I ran PET-OMat-S calculations in UPET 0.3.1 for 19 crystals of four elements, and the table below gives the volume per atom and maximum zone-centre phonon frequency without LO shift that came out of them. Calculations like these leave open whether all of the crystals can be made, and some have so far only been described on paper.

```
crystal      structure  volume per atom (Å³)  max. phonon at Γ, no LO shift (cm⁻¹)
Ag3Au2PdSn2         Pm                18.917                                 148.4
MnCoPd3Pt3       P-4m2                14.805                                 206.1
ZrHfAlPt         F-43m                18.422                                 236.5
Co2CuAuAs2       P-4m2                14.553                                 264.9
TiNbAl2Ru4        R-3m                14.500                                 306.2
MgZnFeNi          Pmm2                13.551                                 329.6
K6SbPTe8          Amm2                39.704                                 336.9
Al3CoNiCu         P4mm                12.284                                 353.3
Ti2Al3NiRu4       P4mm                13.786                                 368.8
Ce2FeRuSi2       P-4m2                19.131                                 374.7
La2CuPdSi4        Amm2                19.498                                 374.9
FeMoBiP             Pm                17.031                                 377.3
ZnAlSbS            R3m                25.427                                 401.2
VPb2AsO6        P4/mmm                12.451                                 492.6
Y2ScInN4          R-3m                13.480                                 576.0
Y3Sc4InN8         Pmmm                12.993                                 633.6
Al2GaAs2N         P3m1                19.326                                 661.8
Ca2TaFeO6       P4/mmm                12.554                                 779.1
TaGaGeC           P3m1                16.394                                 814.6
```

The highest maximum zone-centre phonon frequency without LO shift belongs to TaGaGeC and the lowest maximum zone-centre phonon frequency without LO shift belongs to Ag3Au2PdSn2, with values of 814.6 cm⁻¹ and 148.4 cm⁻¹. I looked for a link between the maximum zone-centre phonon frequency without LO shift and the volume per atom, but within this table there is none that stands out. The 3 crystals that contain nitrogen have a mean maximum zone-centre phonon frequency without LO shift of 623.8 cm⁻¹, while the others average 385.3 cm⁻¹.